# Calculated formation energy and lattice parameter a of crystals of space group R3m that contain bromine

The 6 crystals of space group R3m that contain bromine in the table below were calculated with rev-vdW-DF2 in VASP 6.6.1, and for each we give the formation energy and lattice parameter a.

```
crystal  formation energy (eV/atom)   a (Å)
ZnCdPBr                      -0.381  3.9374
Mn2SbBr                       0.020  3.7233
NiIBr                        -0.496  3.7960
AlCuPBr                      -0.193  3.7540
Mn2AsBr                      -0.081  3.7217
Mn2BiBr                       0.074  3.6711
```

The lattice parameter a and the formation energy largely run against each other here: a larger lattice parameter a usually comes with a lower formation energy. ZnCdPBr and NiIBr run against this pattern. ZnCdPBr has the larger lattice parameter a (3.9374 Å vs. 3.7960 Å), and still its formation energy, -0.381 eV/atom, is higher than the -0.496 eV/atom found for NiIBr. Splitting the table, we find a mean lattice parameter a of 3.7054 Å for the 3 crystals that contain manganese and of 3.8291 Å for all others. Going down the group in the series Mn2AsBr 3.7217 Å, Mn2SbBr 3.7233 Å, Mn2BiBr 3.6711 Å, the lattice parameter a does not change in one direction throughout. Of all the entries, ZnCdPBr reaches the largest lattice parameter a (3.9374 Å), while Mn2BiBr has the smallest lattice parameter a (3.6711 Å).